The table below lists net spin moment per atom and surface energy for 12 films with (110) faces. All values were calculated with PBE in the unnamed code.

```
crystal       crystal structure    film  net moment per atom (μB)  surface energy (J/m²)
NaCr2S4(110)               P2/m  11.9 Å                     0.714                  0.348
CoCu3(110)                Fm-3m   6.1 Å                     0.413                  1.505
Mn2AlGa(110)               Pmmm   6.5 Å                     1.375                  1.511
NiMoSi(110)        half-Heusler   9.9 Å                     0.315                  1.743
NiPt(110)                P4/mmm  11.5 Å                     0.576                  2.028
CoPt(110)                P4/mmm   3.8 Å                     1.276                  2.099
MnFeNi(110)                I4mm   3.5 Å                     2.490                  2.099
Ni3Pt(110)                 C2/m   8.8 Å                     0.646                  2.103
Fe3Si(110)                Fm-3m   9.9 Å                     1.423                  2.253
FeCo(110)             CsCl type   6.0 Å                     2.261                  2.331
FeNi(110)                P4/mmm   5.2 Å                     1.770                  2.371
Fe4Co(110)                 I4/m  13.5 Å                     2.471                  2.576
```

The net spin moment per atom of MnFeNi(110) is the largest here, 2.490 μB. The net spin moment per atom of NiMoSi(110) is the smallest, 0.315 μB. Crystals with a larger net spin moment per atom mostly have a higher surface energy as well. It is a tendency, not a strict rule. NaCr2S4(110) is one case that doesn't fit. Its net spin moment per atom of 0.714 μB is larger than the 0.315 μB of NiMoSi(110). Its surface energy of 0.348 J/m² is lower than the 1.743 J/m² of NiMoSi(110). A further case is Mn2AlGa(110) next to Ni3Pt(110). The net spin moment per atom is 1.375 μB for Mn2AlGa(110) and 0.646 μB for Ni3Pt(110), which makes it larger for Mn2AlGa(110). The surface energy of Mn2AlGa(110), at 1.511 J/m², is still lower than that of Ni3Pt(110), at 2.103 J/m². Averaged over the 5 crystals that contain iron, the net spin moment per atom is 2.083 μB. For the rest it is 0.759 μB.